### Densities of states near the Fermi level calculated for crystals of space group P4/nmm

The table lists the densities of states near the Fermi level of 6 crystals of space group P4/nmm, as calculated with PBE in GPAW. Prior to these calculations, all structures were relaxed using rev-vdW-DF2. No calculation is required for the mean atomic mass, which is determined by the formula.

```
crystal,mean atomic mass (u),DOS within 0.2 eV of the Fermi level (states/eV per atom)
CdSnS2,73.8,0.206
CdSnO2,65.8,0.186
FeCuTeO,65.7,0.894
FeCuSO,41.9,1.021
CuGeO2,42.0,0.269
FeS,44.0,0.529
```

Among the crystals listed, FeCuSO has the highest density of states near the Fermi level, at 1.021 states/eV per atom, and CdSnO2 the lowest, at 0.186 states/eV per atom. Crystals with a higher density of states near the Fermi level tend to have a lower mean atomic mass. Against this trend, the mean atomic mass of FeCuTeO (65.7 u) is higher than that of CuGeO2 (42.0 u), even though the density of states near the Fermi level of FeCuTeO (0.894 states/eV per atom) is higher than that of CuGeO2 (0.269 states/eV per atom).